## Carbon-doped crystals: substitution energy and change in volume per atom

Each of the 16 carbon-doped crystals in the table was calculated with MACE-MPA-0+D3(BJ) in MACE 0.3.16, and the columns give the substitution energy and change in volume per atom that came out.

| crystal | crystal structure | defect | substitution energy (eV) | change in volume (%) |
|---|---|---|---|---|
| ZrSiO4 | I4_1/amd | C-doped, cell of 36 atoms | 7.90 | 0.8 |
| Al3NO3 | R-3m | C-doped, cell of 28 atoms | 4.01 | 1.0 |
| YSc2N3 | P2/m | C-doped, cell of 24 atoms | 3.58 | 1.2 |
| Sc5InN6 | P2/m | C-doped, cell of 24 atoms | 3.57 | 1.3 |
| YScAl2N4 | R-3m | C-doped, cell of 32 atoms | 3.56 | 1.1 |
| Hf3N4 | I-43d | C-doped, cell of 28 atoms | 3.17 | 0.5 |
| GaAlN2 | Pmn2_1 | C-doped, cell of 32 atoms | 3.11 | 0.4 |
| GaN | zinc blende | C-doped, cell of 32 atoms | 2.78 | 0.6 |
| Hf3Si3N8 | R3 | C-doped, cell of 28 atoms | 2.60 | -0.7 |
| Si2SnN4 | Cc | C-doped, cell of 28 atoms | 2.46 | 0.8 |
| Si3Ge3N8 | C2 | C-doped, cell of 28 atoms | 2.46 | 0.9 |
| ZrCdN2 | R-3m | C-doped, cell of 28 atoms | 2.43 | 0.3 |
| B6P | R-3m | C-doped, cell of 28 atoms | 1.82 | -1.1 |
| In3P2N | Pm | C-doped, cell of 24 atoms | 1.78 | 0.4 |
| B12AsP | R3m | C-doped, cell of 56 atoms | 1.63 | -0.4 |
| AlGa5As2N4 | P3m1 | C-doped, cell of 36 atoms | 1.63 | -0.5 |

If we split the table into the 3 crystals that contain phosphorus and the rest, the mean substitution energy comes out at 1.74 eV and 3.33 eV respectively. If you compare two crystals from the table, the one with the larger change in volume per atom usually also has the higher substitution energy. An example that breaks the trend is C-doped In3P2N, which has a larger change in volume per atom than C-doped Hf3Si3N8 (0.4 % and -0.7 %) but a substitution energy that is lower (1.78 eV and 2.60 eV). Another exception appears when C-doped Si3Ge3N8 is compared with C-doped Hf3N4. Although C-doped Si3Ge3N8 has the larger change in volume per atom of the two (0.9 % versus 0.5 %), its substitution energy of 2.46 eV is lower than the value of 3.17 eV found for C-doped Hf3N4. The defect energies are for neutral defects, with atoms exchanged with the pure elements.